### Ionisation energy and electron affinity of films with (11-20) faces

For 15 films with (11-20) faces, the table gives the ionisation energy and electron affinity. These are calculated values, obtained with PBE+D3 in CP2K 2026.2. We did not relax the structures with the same method: that step had already been done with PBE.

| crystal | crystal structure | film | ionisation energy (eV) | electron affinity (eV) |
|---|---|---|---|---|
| ZnGeO3(11-20) | R3c | 5.1 Å | 6.78 | 5.41 |
| ZnSiAsP(11-20) | R3m | 7.8 Å | 4.99 | 4.85 |
| InN(11-20) | wurtzite | 7.2 Å | 5.38 | 4.84 |
| MgZn3O4(11-20) | R-3m | 7.6 Å | 4.90 | 4.75 |
| GaInSbP(11-20) | R3m | 6.4 Å | 4.92 | 4.69 |
| InCuO2(11-20) | R-3m | 10.1 Å | 4.57 | 4.52 |
| ZnAlInO4(11-20) | R3m | 8.2 Å | 6.12 | 4.49 |
| GaInSb2(11-20) | R3m | 6.8 Å | 4.63 | 4.44 |
| AlGaInN3(11-20) | P3m1 | 9.9 Å | 5.32 | 4.36 |
| GaInAsN(11-20) | R3m | 7.4 Å | 4.50 | 4.29 |
| In3Sb2P(11-20) | P3m1 | 9.1 Å | 4.72 | 3.92 |
| K4ZnP2(11-20) | R-3m | 8.5 Å | 2.78 | 2.54 |
| Ca2NF(11-20) | R-3m | 5.3 Å | 2.75 | 2.36 |
| Li3P(11-20) | P6_3/mmc | 4.2 Å | 3.25 | 2.35 |
| RbLaO2(11-20) | R-3m | 5.6 Å | 2.71 | 1.35 |

As a rule of thumb, a larger electron affinity goes with a higher ionisation energy in this table, with some exceptions. ZnSiAsP(11-20) and ZnAlInO4(11-20) go against the tendency. Although the electron affinity of ZnSiAsP(11-20) is larger (4.85 eV versus 4.49 eV), its ionisation energy is lower than that of ZnAlInO4(11-20) (4.99 eV versus 6.12 eV).